### Distance to the site's neighbours and change in volume per atom in point defects in crystals that contain aluminium

The following table contains the distance to the site's neighbours and change in volume per atom of 12 point defects in crystals that contain aluminium. None of the values are measured. They were obtained from calculations with LDA in VASP 6.6.1.

```
crystal     crystal structure                      defect  mean distance to neighbours (Å)  change in volume (%)
AlGa5AsP5                  Pm                      10% Pb                           2.6196                   3.5
AlRu                CsCl type  Sb-doped, cell of 32 atoms                           2.7546                   2.1
TiNbAl2Ru4             P4/mmm  Hg-doped, cell of 32 atoms                           2.6946                   1.4
AlGa4Sb5                  R3m  Te-doped, cell of 30 atoms                           2.7334                   1.4
Al3GaO6                    R3  Si-doped, cell of 40 atoms                           1.8165                   1.1
Hf2Al3Au                 R-3m                      25% Zr                           3.0957                   0.6
Al7Pt3                  Im-3m                    7.14% Ge                           2.5756                   0.3
Mn2AlAg                P4/mmm                      25% Cu                           2.6618                   0.2
HfTi3AlN3               P-3m1                     16.7% O                           2.2060                  −0.1
Al2InN3                Cmc2_1  Si-doped, cell of 24 atoms                           1.7941                  −0.2
AlBPN                   P-6m2                      25% Sn                           2.0012                  −1.3
AlBAs2                    R3m   C-doped, cell of 28 atoms                           1.5703                  −5.0
```

- Among the crystals in the table, AlGa5AsP5 with 10% Pb has the largest change in volume per atom, at 3.5 %, and C-doped AlBAs2 the smallest, at −5.0 %.
- As a rule, though not without exceptions, the crystals whose change in volume per atom is larger are also those whose distance to the site's neighbours is larger.
- The comparison of AlGa5AsP5 with 10% Pb with Hf2Al3Au with 25% Zr runs against this pattern. Although AlGa5AsP5 with 10% Pb has a larger change in volume per atom (3.5 % versus 0.6 %), its distance to the site's neighbours of 2.6196 Å is smaller than that of Hf2Al3Au with 25% Zr (3.0957 Å).
- The 3 crystals that contain gallium have a mean change in volume per atom of 2.0 %, compared with −0.2 % for the others.